We calculated the mean nearest-neighbour distance, electron affinity and ionisation energy of 9 sheets that contain sulfur. The method was PBEsol, and the program was SIESTA. The results are in the table.

| crystal | mean nearest-neighbour distance (Å) | electron affinity (eV) | ionisation energy (eV) |
|---|---|---|---|
| Bi2S3 | 2.79 | 5.480 | 6.52 |
| ZrSn2S6 | 2.57 | 5.614 | 6.44 |
| Bi4TeS5 | 2.82 | 5.404 | 6.39 |
| GaS | 2.35 | 3.596 | 6.16 |
| HfMoSnS6 | 2.46 | 5.568 | 5.82 |
| MoSeS | 2.45 | 4.155 | 5.73 |
| WMo2Se2S4 | 2.43 | 3.851 | 5.60 |
| NiSbS3 | 2.34 | 4.677 | 4.77 |
| PbS | 2.70 | 2.881 | 4.46 |

A larger electron affinity generally went with a higher ionisation energy. This was a tendency, not a strict rule. Compare NiSbS3 with GaS. The electron affinity of NiSbS3 was 4.677 eV, that of GaS was 3.596 eV. The ionisation energy came to 4.77 eV and 6.16 eV. So the ionisation energy of NiSbS3 was lower, against the tendency. HfMoSnS6 was another exception. Its electron affinity was larger than that of Bi4TeS5 (5.568 eV against 5.404 eV). Yet its ionisation energy was lower than that of Bi4TeS5 (5.82 eV against 6.39 eV).